**Crystals that contain tungsten: formation energy and mean nearest-neighbour distance**

For each of 9 crystals that contain tungsten, the table gives the formation energy and mean nearest-neighbour distance as calculated with AM05 in VASP 6.6.1.

<table>
<tr><th>crystal</th><th>formation energy (eV/atom)</th><th>mean nearest-neighbour distance (Å)</th></tr>
<tr><td>IrW (Pmma)</td><td>-0.3140</td><td>2.70</td></tr>
<tr><td>W2Si (P-31m)</td><td>0.5667</td><td>2.41</td></tr>
<tr><td>NbW2Mo (P2/m)</td><td>-0.0491</td><td>2.73</td></tr>
<tr><td>Ti3W5 (R32)</td><td>0.0677</td><td>2.58</td></tr>
<tr><td>HfWN2 (C2/m)</td><td>-0.9286</td><td>2.19</td></tr>
<tr><td>HfTiWSi6 (P2)</td><td>-0.6091</td><td>2.54</td></tr>
<tr><td>W2Si (I4/mcm)</td><td>-0.2165</td><td>2.50</td></tr>
<tr><td>Ba2MgWSe6 (Fm-3m)</td><td>-1.0014</td><td>2.71</td></tr>
<tr><td>WMoSi2Ge2 (Cm)</td><td>-0.3430</td><td>2.62</td></tr>
</table>

No clear pattern links the formation energy to the mean nearest-neighbour distance in these data. Of the crystals listed, W2Si (P-31m) has the highest formation energy (0.5667 eV/atom) and Ba2MgWSe6 the lowest formation energy (-1.0014 eV/atom).